The table lists the density of states near the Fermi level and mean nearest-neighbour distance of 8 crystals of three elements, as calculated with r2SCAN in the unnamed code.

| crystal | structure | DOS within 0.2 eV of the Fermi level (states/eV per atom) | mean nearest-neighbour distance (Å) |
|---|---|---|---|
| LiY6Sc | P-6m2 | 1.76 | 3.4519 |
| NbCoCu | Imma | 0.93 | 2.5284 |
| Sr2HgPt | R3m | 0.54 | 3.0115 |
| TiAl5Co | P4/mmm | 0.35 | 2.5133 |
| Mn5Ni4Pt | P4/mmm | 0.33 | 2.5448 |
| CuAg2Sn | Pmm2 | 0.25 | 2.8421 |
| ZrTa2N3 | P-62m | 0.23 | 2.1490 |
| Ta2NbN3 | P-6m2 | 0.04 | 2.2231 |

Values of density of states near the Fermi level extend from 0.04 states/eV per atom, calculated for Ta2NbN3, up to 1.76 states/eV per atom, calculated for LiY6Sc. As a rule, crystals whose mean nearest-neighbour distance is larger also have a higher density of states near the Fermi level. The tendency is not followed by CuAg2Sn and NbCoCu. Although the mean nearest-neighbour distance of CuAg2Sn is larger (2.8421 Å against 2.5284 Å), its density of states near the Fermi level is lower than that of NbCoCu (0.25 states/eV per atom against 0.93 states/eV per atom).